# Calculated formation energy and density of states near the Fermi level of crystals that contain platinum

This table gives formation energy and density of states near the Fermi level for 14 crystals that contain platinum. They were computed in Quantum ESPRESSO 7.5 at the PBE level. The mean atomic mass is taken from the formula rather than from the calculations.

| crystal | structure | mean atomic mass (u) | formation energy (eV/atom) | DOS within 0.2 eV of the Fermi level (states/eV per atom) |
|---|---|---|---|---|
| Pd3PtSi3Ge | Pm | 83.9 | -0.5310 | 0.29 |
| Al3Pt2 | P-3m1 | 94.2 | -0.9844 | 0.18 |
| AuPt | R-3m | 196.0 | 0.0304 | 0.60 |
| NiPd2PtGe2 | P-4m2 | 102.0 | -0.4592 | 0.18 |
| LiPt3 | Cu3Au type | 148.0 | -0.4176 | 0.62 |
| Fe3Ni3Pt | R3m | 77.0 | 0.0004 | 0.96 |
| Pd3Pt5 | I4/mmm | 161.8 | -0.0249 | 1.90 |
| HfPtSi2 | Pmn2_1 | 107.4 | -0.6129 | 0.30 |
| PtIrSi2 | Pmn2_1 | 110.9 | -0.7254 | 0.13 |
| MnCoPd3Pt3 | Pmm2 | 127.3 | -0.1530 | 1.16 |
| NiPtSi | I-4m2 | 94.0 | -0.5899 | 0.52 |
| Pd4Pt2SiGe2 | Pm | 109.9 | -0.5426 | 0.22 |
| PdPtSiGe | Pm | 100.6 | -0.5268 | 0.26 |
| FePt2 | P-3m1 | 148.7 | -0.1749 | 0.77 |

Where the formation energy is higher, the density of states near the Fermi level is mostly higher too. NiPd2PtGe2 and HfPtSi2 go against this tendency. The formation energy of NiPd2PtGe2 is higher (-0.4592 eV/atom against -0.6129 eV/atom), yet its density of states near the Fermi level is lower: 0.18 states/eV per atom against 0.30 states/eV per atom. Averaged over the 6 crystals that contain silicon, the density of states near the Fermi level is 0.29 states/eV per atom. For the rest it is 0.80 states/eV per atom.

Whether each of these crystals can be made is not shown by such calculations. Some exist only on paper.